### Debye temperature and lattice parameter c of crystals of space group R3c

For 6 crystals of space group R3c, Debye temperature and lattice parameter c were calculated with MACE-MPA-0+D3(BJ) using MACE 0.3.16. The results are tabulated below.

```
crystal  elastic Debye temperature (K)    c (Å)
NaBiO3                          359.94  14.2614
ZrZnO3                          487.78  14.4194
ScInO3                          522.06  14.5145
ScGaO3                          596.03  13.8130
AlInO3                          602.22  13.4006
ScAlO3                          786.56  13.1698
```

ScAlO3 has the highest Debye temperature in the table, 786.56 K. The lowest Debye temperature, 359.94 K, belongs to NaBiO3. Crystals with a larger lattice parameter c mostly have a lower Debye temperature. One exception is ScInO3 compared with NaBiO3: its lattice parameter c is larger (14.5145 Å against 14.2614 Å), but its Debye temperature is higher (522.06 K against 359.94 K). Along ScAlO3 786.56 K, ScGaO3 596.03 K, ScInO3 522.06 K, where only one element changes down its group, the Debye temperature falls at each step. Averaged over the 3 crystals that contain scandium, the Debye temperature is 634.88 K. For the rest it is 483.31 K.